For 15 crystals that contain oxygen, the maximum zone-centre phonon frequency without LO shift, elastic constant C13 and Debye temperature were calculated with HSE06, using the unnamed plane-wave code, and are collected in the table that follows.

| crystal | max. phonon at Γ, no LO shift (cm⁻¹) | C13 (GPa) | elastic Debye temperature (K) |
|---|---|---|---|
| YInCO (P6_3mc) | 587.13 | 82 | 469.43 |
| YAlCO (P6_3mc) | 802.53 | 104 | 688.34 |
| InIrO4 (I4_1md) | 780.64 | 166 | 422.65 |
| ZnO (wurtzite) | 548.98 | 104 | 421.81 |
| InSb2BrO4 (P4/mmm) | 581.52 | 35 | 328.60 |
| Ba6SiGeO2 (P4/mmm) | 322.01 | 22 | 247.24 |
| GaIrO4 (I4_1md) | 776.71 | 181 | 541.18 |
| Ca2Ti2O5 (P4/mmm) | 560.44 | 75 | 619.49 |
| YScCO (P6_3mc) | 657.03 | 96 | 538.79 |
| Zn2SiSnO6 (R3) | 717.57 | 141 | 653.17 |
| NbO2 (I4_1/a) | 835.05 | 177 | 602.58 |
| LuSiO (R-3m) | 475.30 | 61 | 408.44 |
| Sr6SiGeO2 (P4/mmm) | 384.44 | 22 | 347.61 |
| YGaCO (P6_3mc) | 668.83 | 98 | 582.29 |
| AlIrO4 (I4_1md) | 799.35 | 174 | 634.29 |

Among these crystals, YAlCO has the highest Debye temperature and Ba6SiGeO2 the lowest. A higher Debye temperature is generally accompanied by a higher maximum zone-centre phonon frequency without LO shift in this table.

Consider, as a counterexample, Ca2Ti2O5 and InIrO4. The Debye temperature is 619.49 K for Ca2Ti2O5 and 422.65 K for InIrO4, whereas the maximum zone-centre phonon frequency without LO shift is 560.44 cm⁻¹ and 780.64 cm⁻¹, so the maximum zone-centre phonon frequency without LO shift of Ca2Ti2O5 is lower despite its higher Debye temperature. The Debye temperature hardly distinguishes InIrO4 (422.65 K) from ZnO (421.81 K). The maximum zone-centre phonon frequency without LO shift, however, does: 780.64 cm⁻¹ for InIrO4, 548.98 cm⁻¹ for ZnO.